# Crystals with the Heusler structure: lattice parameter a and longitudinal speed of sound

The lattice parameter a and longitudinal speed of sound of 6 crystals with the Heusler structure are given in the table. All of them were obtained from calculations with PET-OMAD-S in UPET.

```json
[
  {"crystal": "ScAlAu2", "a (Å)": 6.5039, "longitudinal speed of sound (km/s)": 3.687},
  {"crystal": "LiLuCu2", "a (Å)": 6.3911, "longitudinal speed of sound (km/s)": 3.100},
  {"crystal": "ZrInNi2", "a (Å)": 6.2311, "longitudinal speed of sound (km/s)": 4.941},
  {"crystal": "HfAlCu2", "a (Å)": 6.1376, "longitudinal speed of sound (km/s)": 4.461},
  {"crystal": "ZrAlNi2", "a (Å)": 6.0545, "longitudinal speed of sound (km/s)": 5.336},
  {"crystal": "ZrGaNi2", "a (Å)": 6.0332, "longitudinal speed of sound (km/s)": 4.728}
]
```

- On the whole, the longitudinal speed of sound goes down as the lattice parameter a goes up: where the lattice parameter a is larger, the longitudinal speed of sound is mostly lower.
- The tendency does not hold for ScAlAu2 and LiLuCu2. Although ScAlAu2 has a larger lattice parameter a (6.5039 Å against 6.3911 Å), its longitudinal speed of sound (3.687 km/s) is higher than that of LiLuCu2 (3.100 km/s).
- Look at ZrAlNi2 5.336 km/s, ZrGaNi2 4.728 km/s, ZrInNi2 4.941 km/s, where just one element goes down the periodic table within its group. The longitudinal speed of sound does not move in one direction along the series.
- Averaged over the 3 crystals that contain zirconium, the longitudinal speed of sound is 5.002 km/s. For the remaining crystals the mean is 3.749 km/s.